Here we consider 10 crystals that contain yttrium and report their band gap and effective hole mass, which were calculated at the LDA level with CP2K.

| crystal | structure | band gap (eV) | hole mass (mₑ) |
|---|---|---|---|
| LaYS3 | P3m1 | 1.877 | 0.37 |
| YAgSe2 | P3m1 | 1.462 | 0.37 |
| Y2Sc3InN6 | C2/m | 0.557 | 0.51 |
| Y2ScGaN4 | R-3m | 0.453 | 0.60 |
| YGaN2 | Pmc2_1 | 1.258 | 0.97 |
| YAl2N3 | Cmc2_1 | 2.127 | 1.25 |
| YGaN2 | P-4m2 | 0.429 | 1.33 |
| Y2Ge2O5 | P-3m1 | 0.421 | 1.42 |
| YGaO3 | R3c | 3.917 | 2.42 |
| YAsO4 | I4_1/amd | 3.987 | 2.62 |

Within this table, the band gap and the effective hole mass show no clear relation to each other. Among these crystals, YAsO4 has the largest band gap, at 3.987 eV, while Y2Ge2O5 has the smallest, at 0.421 eV. The mean band gap is 2.775 eV among the 3 crystals that contain oxygen and 1.166 eV among the remaining ones.